**Calculated band gaps of crystals of two elements**

For this report I calculated the band gaps of 9 crystals of two elements with G0W0@PBE, using ABINIT, and the results are collected in the table. All structures were taken from an earlier relaxation with PBE. I did not calculate the mean atomic mass, since it can be worked out from the chemical formula alone.

```
crystal          band gap (eV)  mean atomic mass (u)
YN (rock salt)            0.63                  51.5
RuP2 (Pnnm)               0.92                  54.3
SiC (P3m1)                1.27                  20.0
ZnTe (wurtzite)           1.76                  96.5
La2O3 (P6/mmm)            2.60                  65.2
Ag2S (Pn-3m)              2.69                  82.6
MgTe (wurtzite)           3.53                  76.0
PbBr2 (rutile)            3.74                 122.3
CsH (CsCl type)           4.39                  67.0
```

Of all the crystals in the table, CsH has the largest band gap (4.39 eV) and YN the smallest (0.63 eV). In general I found that a higher mean atomic mass goes together with a larger band gap, but not in every case. An example that breaks the pattern is ZnTe compared with CsH. Its mean atomic mass (96.5 u) is higher than that of CsH (67.0 u), and still its band gap (1.76 eV) is smaller than the 4.39 eV of CsH.